## Effective hole mass and band gap of crystals that contain indium

The table holds 6 crystals that contain indium. It lists their effective hole mass and band gap. VASP was used to compute these with r2SCAN. The crystal structures were relaxed beforehand with PBEsol. The mean atomic mass does not come from the calculations. The formula fixes it.

```
crystal            hole mass (mₑ)  mean atomic mass (u)  band gap (eV)
ZnAlInO4 (R3m)              2.202                 38.74          2.411
In2SiGeO7 (Cm)              1.905                 40.21          3.153
AlInAsN3 (P2_1)             1.652                 43.12          1.571
AlGaInP3 (P3m1)             0.275                 50.74          1.553
Al3InAs2P2 (R3m)            0.307                 50.94          1.703
AlIn2AsP2 (I-4m2)           0.212                 65.58          1.419
```

The largest band gap belongs to In2SiGeO7, with 3.153 eV. The smallest belongs to AlIn2AsP2, with 1.419 eV. The band gap mostly grows with the effective hole mass. A few crystals may break this pattern. ZnAlInO4 and In2SiGeO7 go against this tendency. ZnAlInO4 has the larger effective hole mass, 2.202 mₑ against 1.905 mₑ. Yet its band gap is smaller, 2.411 eV against 3.153 eV. The 3 crystals that contain phosphorus have a mean band gap of 1.558 eV. The remaining crystals average 2.378 eV.